Here we give the outward shift of the neighbours, maximum shift of a host atom and defect formation energy of 8 tellurium vacancies. The values come from PET-OMat-S+D3(BJ) calculations in UPET.

<table>
<tr><th>crystal</th><th>crystal structure</th><th>defect</th><th>mean outward shift of neighbours (Å)</th><th>max. shift of a host atom (Å)</th><th>defect formation energy (eV)</th></tr>
<tr><td>BiSb3Te6</td><td>–</td><td>Te vacancy (site 1 of 6), sheet, cell of 19 atoms</td><td>-0.094</td><td>0.178</td><td>1.32</td></tr>
<tr><td>CdHgTeSe</td><td>P3m1</td><td>Te vacancy, cell of 35 atoms</td><td>-0.449</td><td>0.845</td><td>1.35</td></tr>
<tr><td>Sb2Te3</td><td>R-3m</td><td>Te vacancy (3-fold site), +2% biaxial strain in the (0001) plane, cell of 34 atoms</td><td>-0.007</td><td>0.151</td><td>1.37</td></tr>
<tr><td>HgZnTe2</td><td>R3m</td><td>Te vacancy (next to 3 Hg and 1 Zn), +2.4% biaxial strain in the (0001) plane, cell of 27 atoms</td><td>-0.488</td><td>0.855</td><td>1.67</td></tr>
<tr><td>Bi5SbTe6</td><td>P3m1</td><td>Te vacancy (site 3 of 6), cell of 35 atoms</td><td>-0.199</td><td>0.255</td><td>1.74</td></tr>
<tr><td>Cd8Te6SeS</td><td>Pmm2</td><td>Te vacancy (site 1 of 3), cell of 31 atoms</td><td>-0.300</td><td>0.906</td><td>2.38</td></tr>
<tr><td>MgZnCd3Te5</td><td>R3m</td><td>Te vacancy (next to 3 Cd and 1 Mg), cell of 29 atoms</td><td>-0.393</td><td>0.843</td><td>2.56</td></tr>
<tr><td>Li2GeTeO6</td><td>R3</td><td>Te vacancy, cell of 39 atoms</td><td>0.185</td><td>0.433</td><td>12.15</td></tr>
</table>

- As a rule, the outward shift of the neighbours is smaller where the maximum shift of a host atom is larger. The rule does not always hold.
- Compare the Te vacancy in Cd8Te6SeS and the Te vacancy in CdHgTeSe: maximum shift of a host atom 0.906 Å and 0.845 Å, outward shift of the neighbours -0.300 Å and -0.449 Å. Here the crystal with the larger maximum shift of a host atom has the larger outward shift of the neighbours, against the trend.
- Split the table in two. The 3 crystals that contain antimony have a mean maximum shift of a host atom of 0.195 Å. The remaining ones average 0.776 Å.

Each defect is neutral, and its energy is for exchange of atoms with the pure elements.